## Crystals of space group P-4m2, with calculated formation energy, density and minimum direct gap

Calculations with r2SCAN in GPAW gave the formation energy, density and minimum direct gap of the 7 crystals of space group P-4m2 listed here.

```
crystal      formation energy (eV/atom)  density (g/cm³)  minimum direct gap (eV)
In2AsP                           −0.387             5.17                      0.5
LiIn3As2Se2                      −0.715             5.01                      0.8
CsMgAgSe2                        −0.563             4.48                      0.9
Zn3HgSe4                         −0.697             6.10                      1.0
LaTaO4                           −3.144             8.46                      3.1
YTaO4                            −3.330             8.12                      3.3
ScTaO4                           −3.334             7.62                      3.4
```

The crystals with the larger minimum direct gap generally also had the higher density. The tendency did not hold for CsMgAgSe2 and In2AsP. With a larger minimum direct gap (0.9 eV against 0.5 eV), CsMgAgSe2 nevertheless had the lower density of the two (4.48 g/cm³ against 5.17 g/cm³).

ScTaO4 and LaTaO4 likewise did not follow the tendency: with 3.4 eV against 3.1 eV, ScTaO4 had the larger minimum direct gap, while its density was lower, at 7.62 g/cm³ against 8.46 g/cm³ for LaTaO4. The density increased at every step along ScTaO4 7.62 g/cm³, YTaO4 8.12 g/cm³, LaTaO4 8.46 g/cm³, in which only one element changed, moving down its group.